Films with (010) faces: minimum direct gap and surface energy

This table contains 13 films with (010) faces with their minimum direct gap and surface energy, calculated with PBE in ABINIT.

```
crystal          crystal structure    film  minimum direct gap (eV)  surface energy (J/m²)
AlGaIn2N4(010)                  Cm   6.7 Å                     1.06                   1.39
AlGa2P2N(010)                   Cm   5.5 Å                     1.00                   0.86
AlGaInP3(010)                   Cm   8.0 Å                     1.61                   0.71
Al2Ga2AsP3(010)                 Cm   7.8 Å                     1.87                   0.67
Ta2O5(010)                    Pmmn   6.6 Å                     2.97                   0.65
CaH2(010)                     Pnma   8.9 Å                     3.34                   0.65
In3SbP2(010)                  Imm2  13.1 Å                     0.39                   0.57
AlGa3AsP3(010)                  Cm   3.9 Å                     2.04                   0.56
AlGa3As2P2(010)                 Cm   4.0 Å                     1.95                   0.53
CaMgF4(010)                   Cmmm  10.7 Å                     5.70                   0.50
Ba2Sn(010)                    Pnma  11.4 Å                     0.19                   0.44
Sc2GeTe3Se(010)               Imm2   8.8 Å                     0.78                   0.29
AlH3(010)                     Pnnm   7.4 Å                     2.97                   0.26
```

The largest value of surface energy belongs to AlGaIn2N4(010) (1.39 J/m²), the smallest to AlH3(010) (0.26 J/m²). In this table, surface energy does not follow minimum direct gap in any clear way. Mean surface energy: 0.89 J/m² for the 3 crystals that contain indium, 0.54 J/m² for the rest.